### Maximum atomic spin moment and band gap for a set of crystals that contain iron

The maximum atomic spin moment and band gap in the following table were computed in GPAW with PBE+U, for 11 crystals that contain iron. The relaxation of the structures was done separately, with PBE, before these calculations. The mean atomic mass is given by the formula alone, so it is not a calculated result.

```json
[
  {"crystal": "Fe3N4", "structure": "Fd-3m", "max. spin moment of an atom (μB)": 3.2, "band gap (eV)": 0.000, "mean atomic mass (u)": 31.9},
  {"crystal": "Sc2MnFeO6", "structure": "Fm-3m", "max. spin moment of an atom (μB)": 3.9, "band gap (eV)": 0.000, "mean atomic mass (u)": 29.7},
  {"crystal": "AlGaFeF9", "structure": "P3m1", "max. spin moment of an atom (μB)": 4.4, "band gap (eV)": 3.791, "mean atomic mass (u)": 27.0},
  {"crystal": "La2MnFeO6", "structure": "Fm-3m", "max. spin moment of an atom (μB)": 4.0, "band gap (eV)": 0.000, "mean atomic mass (u)": 48.5},
  {"crystal": "FeBr2", "structure": "rutile", "max. spin moment of an atom (μB)": 3.6, "band gap (eV)": 2.775, "mean atomic mass (u)": 71.9},
  {"crystal": "LuFeBiO", "structure": "P4/nmm", "max. spin moment of an atom (μB)": 3.0, "band gap (eV)": 0.000, "mean atomic mass (u)": 113.9},
  {"crystal": "LiFeSnO4", "structure": "I-4m2", "max. spin moment of an atom (μB)": 4.1, "band gap (eV)": 2.265, "mean atomic mass (u)": 35.1},
  {"crystal": "FeO", "structure": "rock salt", "max. spin moment of an atom (μB)": 3.7, "band gap (eV)": 0.000, "mean atomic mass (u)": 35.9},
  {"crystal": "FeF2", "structure": "rutile", "max. spin moment of an atom (μB)": 3.7, "band gap (eV)": 2.360, "mean atomic mass (u)": 31.3},
  {"crystal": "FeCo3Se8", "structure": "R-3", "max. spin moment of an atom (μB)": 2.1, "band gap (eV)": 0.000, "mean atomic mass (u)": 72.0},
  {"crystal": "CrFe3O6", "structure": "R3", "max. spin moment of an atom (μB)": 4.2, "band gap (eV)": 2.044, "mean atomic mass (u)": 31.6}
]
```

On the whole, the mean atomic mass tends to be lower where the maximum atomic spin moment is larger. Compare La2MnFeO6 and Fe3N4: the maximum atomic spin moment is larger for La2MnFeO6 (4.0 μB, against 3.2 μB), but the mean atomic mass is higher (48.5 u, against 31.9 u). The maximum atomic spin moment ranges from 2.1 μB for FeCo3Se8 to 4.4 μB for AlGaFeF9.